This table contains gap between filled and empty levels, maximum shift of a host atom and defect formation energy of 8 point defects in crystals that contain tungsten, computed at the rev-vdW-DF2 level with VASP.

```
crystal   crystal structure                                            defect  gap between filled and empty levels (eV)  max. shift of a host atom (Å)  defect formation energy (eV)
WMo3Se7S               P3m1  S-on-Se antisite (site 2 of 7), cell of 36 atoms                                     0.612                           0.04                         -0.51
WMoTeS3                P3m1                      Te vacancy, cell of 23 atoms                                     0.125                           0.09                          1.49
WSeS                     Pm         S vacancy (site 2 of 4), cell of 23 atoms                                     0.669                           0.09                          3.47
WMoTe3S                P3m1  W-on-Te antisite (site 2 of 3), cell of 24 atoms                                     0.000                           0.21                          4.81
WMoSe3S                P3m1                 S-on-W antisite, cell of 24 atoms                                     0.000                           0.23                          4.45
WO2                P6_3/mmc                  O interstitial, cell of 25 atoms                                     0.973                           0.86                          2.77
WTeSe                 P-6m2                  W interstitial, cell of 25 atoms                                     0.000                           1.28                          4.35
WMoSe4                P-3m1                  W interstitial, cell of 37 atoms                                     0.000                           1.76                          4.77
```

In general, the defect formation energy is lower where the gap between filled and empty levels is larger. One exception is given by the S vacancy in WSeS and the Te vacancy in WMoTeS3, with values of gap between filled and empty levels of 0.669 eV and 0.125 eV and values of defect formation energy of 3.47 eV and 1.49 eV. Here the crystal with the larger gap between filled and empty levels, the S vacancy in WSeS, has the higher defect formation energy. Against the tendency as well, a defect formation energy of 2.77 eV is computed for the O interstitial in WO2, which is higher than the -0.51 eV of the S-on-Se antisite in WMo3Se7S, although the gap between filled and empty levels of the O interstitial in WO2 (0.973 eV) is larger than that of the S-on-Se antisite in WMo3Se7S (0.612 eV).

The defects are neutral, and their energies are given for atoms exchanged with the pure elements.